## A look at substitution energy and distance to the site's neighbours in iodine-doped crystals

Calculations with PET-OMat-S in UPET give the substitution energy and distance to the site's neighbours of 9 iodine-doped crystals, collected in the table below.

```
crystal,crystal structure,defect,substitution energy (eV),mean distance to neighbours (Å)
GaSe,–,"I-doped, sheet, cell of 36 atoms",0.755,2.833
PtGeSe2S2,–,"I-doped, sheet, cell of 36 atoms",0.489,2.859
Ge2PBr,–,"I-doped, sheet, cell of 32 atoms",0.397,2.884
Mn2SeS,R-3m,"I-doped, cell of 28 atoms",1.038,2.900
ZrHfNbTe6,–,"I-doped, sheet, cell of 27 atoms",-0.331,3.003
CdHgS2,R3m,"I-doped, cell of 28 atoms",-0.031,3.055
Cd2TeSe,R3m,"I-doped, cell of 28 atoms",0.326,3.143
BiSb3Te6,–,"I-doped, sheet, cell of 20 atoms",-0.088,3.240
BiSbTe2Se,–,"I-doped, sheet, cell of 20 atoms",0.094,3.315
```

I-doped Mn2SeS tops the list for substitution energy with 1.038 eV, while I-doped ZrHfNbTe6 comes last with −0.331 eV. Where the substitution energy is higher, the distance to the site's neighbours is mostly smaller. I-doped BiSbTe2Se and I-doped ZrHfNbTe6 go against this tendency. I-doped BiSbTe2Se has the higher substitution energy (0.094 eV against −0.331 eV), yet its distance to the site's neighbours is larger than that of I-doped ZrHfNbTe6: 3.315 Å compared with 3.003 Å. On average, the substitution energy comes to 0.540 eV for the 5 crystals that contain selenium, and to −0.013 eV for the rest.

In these figures, the defects carry no charge, and atoms are exchanged with the pure elements.